Computed distance to the site's neighbours and change in volume per atom for a set of point defects in crystals that contain sulfur

For 13 point defects in crystals that contain sulfur, the distance to the site's neighbours and change in volume per atom were calculated with SevenNet-l3i5 in SevenNet, and the table gathers the results.

| crystal | crystal structure | defect | mean distance to neighbours (Å) | change in volume (%) |
|---|---|---|---|---|
| BaS | rock salt | 12.5% N | 3.0918 | -3.20 |
| Mg6Se5S | C2/m | Sb-doped, cell of 48 atoms | 2.8786 | 1.77 |
| Cd5HgSe5S | R3 | Sb-doped, cell of 48 atoms | 2.8081 | 0.97 |
| CdZnS2 | P3m1 | Bi-doped, cell of 36 atoms | 2.7847 | 2.48 |
| Mg4Te3S | P3m1 | Sb-doped, cell of 32 atoms | 2.7527 | 0.32 |
| CsCrS2 | R-3m | Br-doped, cell of 28 atoms | 2.7062 | 2.37 |
| ZnCdHgS3 | P3m1 | 8.33% Sb | 2.6675 | 3.27 |
| ZnCd3SeS3 | Pm | Ag-doped, cell of 32 atoms | 2.6050 | 1.35 |
| LiGdSO | P4/nmm | 25% Zn, −0.5% biaxial strain in the (001) plane | 2.5710 | 1.07 |
| Zn3Hg3SeS5 | P3m1 | In-doped, cell of 36 atoms | 2.5559 | 1.63 |
| BeAg2SiS4 | I-4 | Sb-doped, cell of 40 atoms | 2.4846 | 2.62 |
| MgZn2Cd2S5 | R3m | P-doped, cell of 40 atoms | 2.4198 | 0.79 |
| MnZnS2 | P3m1 | 12.5% Cu | 2.3255 | -2.14 |

The largest distance to the site's neighbours in the table belongs to BaS with 12.5% N, at 3.0918 Å, and the smallest distance to the site's neighbours to MnZnS2 with 12.5% Cu, at 2.3255 Å. Set against each other, the distances to the site's neighbours and changes in volume per atom of these crystals scatter without a clear pattern.